## How crystals that contain selenium compare in formation energy and mean nearest-neighbour distance

What follows are the calculated formation energy and mean nearest-neighbour distance of 11 crystals that contain selenium. The method was PET-OMat-S, and the program was UPET.

```
crystal,formation energy (eV/atom),mean nearest-neighbour distance (Å)
Cu3AsSe2S2 (Cmm2),-0.17,2.3225
Rb2Se5 (P2_12_12_1),-0.59,2.7111
SrHfSb2Se2 (P4mm),-0.92,2.8936
Ge3Te2Se (C2/m),-0.11,2.8997
Zn3Pb3Se4S2 (P4mm),-0.40,2.5518
Mg6Se5S (P3m1),-1.28,2.5585
GaSe (rock salt),-0.37,2.7728
Rb2Pt3Se4 (Fmmm),-0.68,2.7867
InSe (Pnnm),-0.49,2.6722
Cd2SnTeSe2 (Imm2),-0.40,2.9253
SnPb2TeSe2 (Imm2),-0.46,3.0668
```

At the top of the formation energy scale sits Ge3Te2Se, with -0.11 eV/atom. At the bottom sits Mg6Se5S, with -1.28 eV/atom. There is no clear link between the mean nearest-neighbour distance and the formation energy in these crystals. The 3 crystals that contain tellurium have a mean formation energy of -0.32 eV/atom. The others average -0.61 eV/atom.